**Calculated minimum direct gaps of crystals that contain antimony**

With PBE in Elk 10.4.9, the minimum direct gaps were calculated for 11 crystals that contain antimony. The table collects the results. Before these calculations, the crystal structures had been relaxed with PBEsol. Of the listed quantities, only the mean atomic mass is not a calculated result, since the formula fixes it.

```
crystal,structure,mean atomic mass (u),minimum direct gap (eV)
AlInSbP,P-4m2,73.6,0.217
K3SbTe4,I-43m,93.7,0.267
Ga3SbAsP,Imm2,72.8,0.319
Al2GaSb3,P3m1,81.5,0.532
InAlSb2,P-4m2,96.3,0.536
Al3SbAs2,P3m1,58.8,0.707
LiSbS2,P-3m1,48.2,1.145
Sr3SbCl3,Pm-3m,70.1,1.592
K3SbS4,I-43m,45.9,2.273
Li3Sb,Fm-3m,35.6,2.468
BSb,zinc blende,66.3,2.683
```

On the whole, minimum direct gap and mean atomic mass move in opposite directions: where the minimum direct gap is larger, the mean atomic mass tends to be lower. For InAlSb2 and AlInSbP the tendency is reversed: minimum direct gap 0.536 eV against 0.217 eV, mean atomic mass 96.3 u against 73.6 u, so InAlSb2 has the larger minimum direct gap but the higher mean atomic mass. Likewise, Sr3SbCl3 has a larger minimum direct gap than Al3SbAs2 (1.592 eV and 0.707 eV, respectively), while its mean atomic mass is higher than that of Al3SbAs2 (70.1 u against 58.8 u). Of all entries, BSb has the largest minimum direct gap (2.683 eV) and AlInSbP the smallest (0.217 eV). A mean minimum direct gap of 0.498 eV is found for the 4 crystals that contain aluminium, and one of 1.535 eV for all others.